# Crystals that contain molybdenum: minimum direct gap and effective hole mass

Using the unnamed code and r2SCAN, the minimum direct gap and effective hole mass were calculated for 7 crystals that contain molybdenum. The results are tabulated below. Structural relaxation was carried out beforehand with r2SCAN+rVV10, and the resulting structures were used without further change.

| crystal | structure | minimum direct gap (eV) | hole mass (mₑ) |
|---|---|---|---|
| Mo4Te5S3 | Cm | 1.1 | 2.179 |
| MoO3 | P2_1/m | 3.2 | 1.718 |
| ZnMoO4 | C2/c | 3.2 | 1.440 |
| W3MoSe8 | P-6m2 | 1.3 | 0.897 |
| W3MoS8 | P-6m2 | 1.5 | 0.709 |
| WMo3Te6Se2 | P3m1 | 0.4 | 0.679 |
| W3MoO8 | P-6m2 | 1.4 | 0.500 |

The effective hole masses and minimum direct gaps listed here do not follow each other in any evident way. Going down the group, the effective hole mass grows with every step (W3MoO8 0.500 mₑ, W3MoS8 0.709 mₑ, W3MoSe8 0.897 mₑ). Of all entries, Mo4Te5S3 shows the largest effective hole mass (2.179 mₑ). At the other end stands W3MoO8, with 0.500 mₑ.